**Results for crystals that contain oxygen: net spin moments per atom**

I ran AM05 calculations in VASP for 8 crystals that contain oxygen, and the table gives their net spin moments per atom. The crystal structures used here had been relaxed beforehand with LDA. The mean atomic mass is fixed by the formula of each crystal, so it is not an output of the calculations.

| crystal | structure | mean atomic mass (u) | net moment per atom (μB) |
|---|---|---|---|
| MgCoO2 | Pmmm | 29 | 0.000 |
| V2CdCuO7 | C2 | 35 | 0.091 |
| La2AlFeO6 | P4/mmm | 46 | 0.242 |
| La2ScFeO6 | P4/mmm | 47 | 0.227 |
| La2TiMnO6 | Fm-3m | 48 | 0.100 |
| La2MnFeO6 | Fm-3m | 48 | 0.566 |
| La2MnCoO6 | Fm-3m | 49 | 0.407 |
| La2MnRuO6 | Fm-3m | 53 | 0.395 |

The largest net spin moment per atom in the table belongs to La2MnFeO6 (0.566 μB), the smallest to MgCoO2 (0.000 μB). Where the net spin moment per atom is larger, the mean atomic mass is mostly higher too. La2AlFeO6 does not follow this: its net spin moment per atom is larger than that of La2TiMnO6 (0.242 μB against 0.100 μB), yet its mean atomic mass is lower (46 u against 48 u). The mean net spin moment per atom is 0.367 μB for the 4 crystals that contain manganese and 0.140 μB for all other crystals in the table.